# Survey of formation energy, density and mean nearest-neighbour distance in crystals that contain phosphorus

This table collects the formation energy, density and mean nearest-neighbour distance of 12 crystals that contain phosphorus. The values come from optB86b-vdW calculations carried out in VASP. Unlike the other columns, the mean atomic mass requires no calculation, only the formula.

\begin{tabular}{lrrrrr}
\hline
crystal & structure & formation energy (eV/atom) & mean atomic mass (u) & density (g/cm³) & mean nearest-neighbour distance (Å) \\
\hline
B4AsP3 & Cm & -0.314 & 26.4 & 3.6 & 1.9745 \\
Be2SiSnP4 & I-4 & -0.322 & 36.1 & 3.3 & 2.2283 \\
In4PN3 & P-43m & 0.053 & 66.5 & 6.1 & 2.2479 \\
Ru8Ge2BP & I4mm & 0.067 & 83.0 & 10.0 & 2.2932 \\
ZnSiAsP & I2\_12\_12\_1 & -0.229 & 49.8 & 4.0 & 2.3296 \\
MgSiAsP & I2\_12\_12\_1 & -0.367 & 39.6 & 2.9 & 2.3684 \\
CdSiAsP & I2\_12\_12\_1 & -0.129 & 61.6 & 4.5 & 2.3787 \\
AlGaSbP & P3m1 & -0.275 & 62.4 & 4.2 & 2.4549 \\
AlGaSbP & P222\_1 & -0.263 & 62.4 & 4.2 & 2.4776 \\
ReMoP2I2 & Pmc2\_1 & -0.052 & 99.7 & 7.5 & 2.5008 \\
WMoP2I2 & Pmc2\_1 & -0.079 & 99.3 & 7.4 & 2.5375 \\
Ta2Nb2AsP3 & C2 & -0.899 & 89.4 & 9.2 & 2.5384 \\
\hline
\end{tabular}

A higher density generally goes with a higher mean atomic mass. B4AsP3 and MgSiAsP depart from this. B4AsP3 has the higher density (3.6 g/cm³ against 2.9 g/cm³), yet its mean atomic mass is lower (26.4 u against 39.6 u). The volume per atom of MgSiAsP is 22.29 Å³, that of B4AsP3 is 12.24 Å³. Since density is mean atomic mass over volume per atom, the larger volume makes MgSiAsP less dense than B4AsP3, despite its heavier atoms. The same holds for Ru8Ge2BP relative to ReMoP2I2. At 10.0 g/cm³, its density is higher than the 7.5 g/cm³ of ReMoP2I2, yet its mean atomic mass, 83.0 u, is lower than the 99.7 u of ReMoP2I2. ReMoP2I2 is less dense than Ru8Ge2BP even though its atoms are heavier. The reason is the volume per atom: 21.95 Å³ for ReMoP2I2 against 13.71 Å³ for Ru8Ge2BP. Density equals the mean atomic mass divided by this volume. The density ranges from 2.9 g/cm³ for MgSiAsP to 10.0 g/cm³ for Ru8Ge2BP.